Computed formation energy and volume per atom of selected crystals with the half-Heusler structure

Calculations were carried out with VASP at the r2SCAN+rVV10 level for 15 crystals with the half-Heusler structure. The formation energy and volume per atom obtained are listed below.

\begin{tabular}{lrr}
\hline
crystal & formation energy (eV/atom) & volume per atom (Å³) \\
\hline
ThPdSn & -0.9633 & 25.75 \\
InCuSn & -0.0263 & 21.09 \\
NbFeBi & 0.1399 & 18.28 \\
LiCdAs & -0.5686 & 20.46 \\
RuWSi & -0.1783 & 16.17 \\
VCoSi & -0.5463 & 12.92 \\
RuMoSi & -0.2669 & 16.05 \\
NbFeSb & -0.2740 & 17.21 \\
LiMgAs & -0.8872 & 19.37 \\
LiInSn & -0.1469 & 22.49 \\
LiHgAs & -0.3741 & 20.74 \\
InNiSn & -0.2266 & 19.35 \\
LiZnAs & -0.6125 & 16.98 \\
InAuSn & -0.1988 & 23.97 \\
NbCoSi & -0.6409 & 14.53 \\
\hline
\end{tabular}

The volume per atom and the formation energy appear to be unrelated within this set. Averaged over the 4 crystals that contain silicon, the volume per atom is 14.92 Å³. For the remaining crystals, the average is 20.52 Å³. The extremes of the volume per atom are given by ThPdSn with 25.75 Å³ at the upper end and by VCoSi with 12.92 Å³ at the lower end.